The table below collects the mean nearest-neighbour distance and surface energy for 12 films with (110) faces. Every value comes from an LDA calculation carried out in SIESTA.

| crystal | crystal structure | film | mean nearest-neighbour distance (Å) | surface energy (J/m²) |
|---|---|---|---|---|
| SnPb2TeSe2(110) | I4/mmm | 12.2 Å | 2.9076 | 0.360 |
| GaCuSe2(110) | I-42d | 4.0 Å | 2.3504 | 0.527 |
| Ti2C(110) | Fd-3m | 8.6 Å | 2.0585 | 2.404 |
| HfTaC2(110) | P4/mmm | 6.8 Å | 2.1899 | 2.035 |
| CuBr(110) | zinc blende | 4.0 Å | 2.3274 | 0.314 |
| CoNi(110) | P4/mmm | 10.3 Å | 2.3623 | 3.321 |
| CdSe(110) | zinc blende | 8.6 Å | 2.5860 | 0.461 |
| MgGeAs2(110) | I-42d | 10.6 Å | 2.4525 | 0.764 |
| Pd(110) | fcc | 5.5 Å | 2.6492 | 2.365 |
| HgSe(110) | zinc blende | 13.0 Å | 2.5896 | 0.358 |
| SrSe(110) | rock salt | 11.0 Å | 3.0050 | 0.981 |
| ZnTe(110) | zinc blende | 10.9 Å | 2.5920 | 0.482 |

In this table, the mean nearest-neighbour distance and the surface energy show no clear relation to each other.